Listed below are 10 crystals of two elements with their transverse speed of sound and minimum optical phonon frequency, all calculated in tblite with GFN1-xTB.

```
crystal         transverse speed of sound (km/s)  min. optical phonon at Γ (cm⁻¹)
GeC (P6_3mc)                                 4.4                              100
Si5Sn (I-4m2)                                3.4                               67
CoSi (P2_13)                                 3.4                              165
Si2Sn (I-4m2)                                2.8                               37
CuI (wurtzite)                               1.8                               44
Si7Ge3 (R3m)                                 3.7                               50
NbW6 (Fmmm)                                  2.8                               44
AlP (wurtzite)                               4.1                               94
SiC7 (P-43m)                                 9.2                              498
SiGe7 (Amm2)                                 2.4                               48
```

The highest transverse speed of sound is found for SiC7 and the lowest for CuI, with 9.2 km/s and 1.8 km/s. In most cases, a crystal with a higher minimum optical phonon frequency also has a higher transverse speed of sound. CoSi runs against this: its minimum optical phonon frequency is higher than that of AlP (165 cm⁻¹ against 94 cm⁻¹), yet its transverse speed of sound is lower (3.4 km/s against 4.1 km/s).